## Maximum atomic spin moments of crystals of space group P2_1/c that contain oxygen

Below are calculated values of the maximum atomic spin moments for 12 crystals of space group P2_1/c that contain oxygen. The method throughout was r2SCAN, run in VASP 6.6.1. Before these calculations, all structures were relaxed with PBE+U. The column of mean atomic mass comes from the chemical formula, not from the calculations.

```
crystal      mean atomic mass (u)  max. spin moment of an atom (μB)
Cs2Mn2O3                    60.53                              4.40
La2MnIrO6                   62.10                              4.24
FePO4                       25.14                              4.15
Na3FeO3                     24.69                              3.88
Cs3MnO3                     71.67                              3.55
MnIn2CoO6                   43.95                              3.08
Cs3CoO3                     72.24                              2.84
Y2CrNiO6                    38.45                              2.54
Cr2NiP2O10                  25.64                              2.28
Cr2Cu2Bi2O9                 52.87                              1.79
Ca2NiWO6                    41.87                              1.69
VAg2O3                      52.45                              1.02
```

Maximum atomic spin moment runs from 1.02 μB for VAg2O3 up to 4.40 μB for Cs2Mn2O3. In this table there is no clear relation between mean atomic mass and maximum atomic spin moment. The 4 crystals that contain manganese have a mean maximum atomic spin moment of 3.82 μB, against 2.52 μB for the others.